# Density and volume per atom across crystals that contain silver

The table lists the density and volume per atom of 13 crystals that contain silver, calculated with SevenNet-l3i5 in SevenNet. Mean atomic masses come from the chemical formulas, not from the calculations.

```
crystal         structure  mean atomic mass (u)  density (g/cm³)  volume per atom (Å³)
Rb2AgSbBr6          Fm-3m                  88.0            4.058                  36.0
YAgS2                R-3m                  65.2            4.992                  21.7
Mg2AgSn2         I4_1/amd                  78.8            5.473                  23.9
ZrAgS2                R3m                  65.8            5.581                  19.6
MnAgSi       half-Heusler                  63.6            5.845                  18.1
LaAgSO              I-4m2                  73.7            5.974                  20.5
Ag3PO4              P-43n                  52.3            6.077                  14.3
SrAg2                Imma                 101.1            6.314                  26.6
Mg3InAg4             R-3m                  77.4            6.750                  19.0
Al4AgAu3O8           Imm2                  58.4            8.413                  11.5
Fe2Co3Ag3            P4mm                  76.5            8.987                  14.1
NiCu2Ag3Sn2           R3m                  93.4            9.210                  16.8
CoAg                 P3m1                  83.4            9.610                  14.4
```

As the density rises, the volume per atom mostly drops, though not in every case. Despite a density of 6.314 g/cm³, higher than the 5.581 g/cm³ of ZrAgS2, SrAg2 has a volume per atom of 26.6 Å³, which is larger than the 19.6 Å³ of ZrAgS2. Although the atoms of SrAg2 take up more room than those of ZrAgS2, SrAg2 is denser, because its mean atomic mass is higher: 101.1 u against 65.8 u. Another exception is CoAg. Compared with Al4AgAu3O8, it has a higher density, 9.610 g/cm³ against 8.413 g/cm³, yet a volume per atom that is larger, 14.4 Å³ against 11.5 Å³. The mean atomic mass of CoAg, 83.4 u, exceeds that of Al4AgAu3O8, 58.4 u. This is why CoAg is the denser crystal, even with a larger volume per atom. Averaged over the 3 entries that contain sulfur, the density is 5.516 g/cm³. For the rest it is 7.074 g/cm³. Of all entries, CoAg has the highest density, at 9.610 g/cm³, and Rb2AgSbBr6 the lowest, at 4.058 g/cm³.